# Calculated minimum direct gap, electron affinity and ionisation energy of films that contain potassium

We calculated the minimum direct gap, electron affinity and ionisation energy of 10 films that contain potassium with LDA, using Quantum ESPRESSO, and the results are listed below.

\begin{tabular}{lrrrrr}
\hline
crystal & crystal structure & film & minimum direct gap (eV) & electron affinity (eV) & ionisation energy (eV) \\
\hline
KScO2(11-20) & R-3m & 7.9 Å & 2.661 & 1.423 & 4.1 \\
RbKNa2H4(110) & – & 10 Å, Rb at the surface & 2.401 & 0.958 & 3.3 \\
KNa2AgH4(110) & – & 10 Å, Ag at the surface & 2.228 & 3.357 & 4.3 \\
KAuCl4(100) & I4/mcm & 10.6 Å & 1.450 & 5.670 & 7.1 \\
RbKCl2(110) & P4/mmm & 12.5 Å & 4.821 & 1.449 & 6.3 \\
KNa2TlH4(110) & – & 10 Å, Tl at the surface & 1.500 & 2.304 & 3.7 \\
K2S(111) & antifluorite & 4.2 Å & 2.198 & 1.436 & 3.4 \\
K3P(0001) & P6\_3/mmc & 9.7 Å & 0.485 & 1.996 & 2.3 \\
RbKF2(001) & – & 11 Å, K at the surface & 5.427 & 1.093 & 6.5 \\
KNaH2(110) & – & 10 Å, K at the surface & 2.740 & 1.364 & 3.9 \\
\hline
\end{tabular}

Crystals with a larger electron affinity tend to have a smaller minimum direct gap, though not in every case. Not every pair follows this. For RbKCl2(110) the electron affinity is 1.449 eV and the minimum direct gap is 4.821 eV. For RbKNa2H4(110) they are 0.958 eV and 2.401 eV. So the larger electron affinity here comes with the larger minimum direct gap. Compare RbKCl2(110) and K2S(111). Their electron affinity is close (1.449 eV versus 1.436 eV), while their minimum direct gap is not (4.821 eV versus 2.198 eV).